All values below come from PBEsol calculations in the unnamed code and give the mean nearest-neighbour distance, density and band gap of 10 crystals of space group P4_2/mnm.

```
crystal  mean nearest-neighbour distance (Å)  density (g/cm³)  band gap (eV)
FeF2                                    1.97            4.386           0.22
V8N                                     2.18            6.416           0.00
ScN                                     2.08            3.384           1.96
In3Ru                                   2.66            8.388           0.18
CaC2                                    1.66            2.116           1.67
NbO2                                    2.01            5.932           0.00
Fe2TeO6                                 1.90            6.324           0.00
CuO                                     1.89            5.690           0.00
MnF2                                    2.08            4.003           2.04
TaO2                                    2.01           10.122           0.00
```

A higher density mostly comes with a smaller band gap. Not every pair follows the rule. The density of In3Ru is higher than that of NbO2, 8.388 g/cm³ against 5.932 g/cm³, yet its band gap, 0.18 eV, is larger than that of NbO2, 0.00 eV. Compare also MnF2 with CaC2: the higher density belongs to MnF2 at 4.003 g/cm³, against 2.116 g/cm³ for CaC2, yet MnF2 has the larger band gap, 2.04 eV against 1.67 eV. Averaged over the 4 crystals that contain oxygen, the band gap is 0.00 eV. The others average 1.01 eV.